**Calculated band gaps of crystals of space group Fm-3m**

The table lists the band gaps of 10 crystals of space group Fm-3m, as calculated with PBE+rVV10L in VASP. The crystal structures had been relaxed with PBEsol before these calculations. Unlike the other columns, the mean atomic mass follows directly from the formula.

| crystal | mean atomic mass (u) | band gap (eV) |
|---|---|---|
| K3CoF6 | 29 | 0.00 |
| Na2ScAuF6 | 40 | 0.76 |
| K3FeF6 | 29 | 1.50 |
| LaNbPb2O6 | 74 | 1.62 |
| BaSrTi2O6 | 42 | 1.81 |
| BaCaTi2O6 | 37 | 1.83 |
| YNbPb2O6 | 69 | 2.26 |
| Na2ScInF6 | 32 | 2.31 |
| ScNbPb2O6 | 65 | 2.57 |
| Na2LiScF6 | 21 | 6.11 |

- For Na2LiScF6, a band gap of 6.11 eV is calculated, which is the largest in the table. The smallest band gap is that of K3CoF6, 0.00 eV.
- The mean atomic mass cannot be told from the band gap here, since no clear relation between the two is found.
- Down the group, the band gap is found to decrease at each step (ScNbPb2O6 2.57 eV, YNbPb2O6 2.26 eV, LaNbPb2O6 1.62 eV).